The table lists 16 crystals of space group Pm-3m together with their longitudinal speed of sound, density, Young's modulus and transverse speed of sound, as calculated with r2SCAN in the unnamed code.

\begin{tabular}{lrrrr}
\hline
crystal & longitudinal speed of sound (km/s) & density (g/cm³) & Young's modulus (GPa) & transverse speed of sound (km/s) \\
\hline
K4ICl3 & 3.49 & 2.30 & 22.43 & 2.0 \\
Sr4TeS3 & 4.69 & 3.93 & 74.92 & 2.8 \\
Ca3VSe4 & 5.10 & 4.15 & 94.42 & 3.1 \\
Cs3RbF4 & 3.05 & 4.45 & 29.42 & 1.6 \\
Sc3InN4 & 8.58 & 5.41 & 351.06 & 5.2 \\
Ti3NbC4 & 9.83 & 5.66 & 487.45 & 6.0 \\
Sn3PbS4 & 4.22 & 5.72 & 81.50 & 2.4 \\
La3AlN & 4.76 & 5.73 & 111.86 & 2.8 \\
Ca3TaO4 & 6.66 & 6.04 & 219.17 & 3.8 \\
Ti3NbN4 & 9.69 & 6.17 & 505.42 & 5.8 \\
Y4BiSb3 & 4.25 & 6.37 & 97.77 & 2.5 \\
Zr4CN3 & 8.24 & 7.07 & 411.46 & 4.9 \\
NbO & 8.08 & 7.23 & 396.46 & 4.7 \\
La4Bi3Sb & 3.52 & 7.41 & 75.62 & 2.0 \\
Ti4Fe8Sn3C & 6.50 & 8.33 & 269.30 & 3.5 \\
Hf4CN3 & 6.19 & 13.51 & 447.48 & 3.7 \\
\hline
\end{tabular}

Ti3NbC4 comes out on top for transverse speed of sound with 6.0 km/s, while Cs3RbF4 sits at the bottom with 1.6 km/s. On the whole, the longitudinal speed of sound follows the transverse speed of sound upward, although some crystals may not fit the trend. Hf4CN3 and Ti4Fe8Sn3C go against this. The transverse speed of sound of Hf4CN3 is higher (3.7 km/s versus 3.5 km/s), but its longitudinal speed of sound, 6.19 km/s, is lower than the 6.50 km/s of Ti4Fe8Sn3C. Splitting the table, we find a mean transverse speed of sound of 5.5 km/s for the 3 crystals that contain niobium and 3.1 km/s for the others.